Crystals of space group Pmm2: volume per atom and effective electron mass

The table below lists the volume per atom and effective electron mass of 12 crystals of space group Pmm2, all calculated with LDA in VASP.

```
crystal      volume per atom (Å³)  electron mass (mₑ)
Al3Ga3As2P4                20.674               0.333
YBiCl2O2                   16.949               0.713
Al4AsP3                    20.710               0.298
Ta2O5                      12.153               0.557
Cd4Te2SeS                  29.220               0.047
Zr3GeO8                    10.664               0.495
Zr2TiGeO8                  10.233               0.567
BaSrZrTiO6                 13.109               0.583
Al2In2SbAs3                26.273               0.047
KTi2BiO6                   11.889               0.967
AlGaIn2P4                  22.225               0.129
NbPb2BiO6                  16.078               0.526
```

- Looking at the volume per atom, the values span from 10.233 Å³ for Zr2TiGeO8 to 29.220 Å³ for Cd4Te2SeS.
- As a rule of thumb for this table, a larger volume per atom goes along with a smaller effective electron mass, though not in every case.
- YBiCl2O2 and Zr3GeO8 break the pattern: YBiCl2O2 has the larger volume per atom of the two (16.949 Å³ versus 10.664 Å³), and still its effective electron mass (0.713 mₑ) is larger than that of Zr3GeO8 (0.495 mₑ).
- For the 7 crystals that contain oxygen, the volume per atom averages 13.011 Å³, whereas the other crystals come to 23.820 Å³ on average.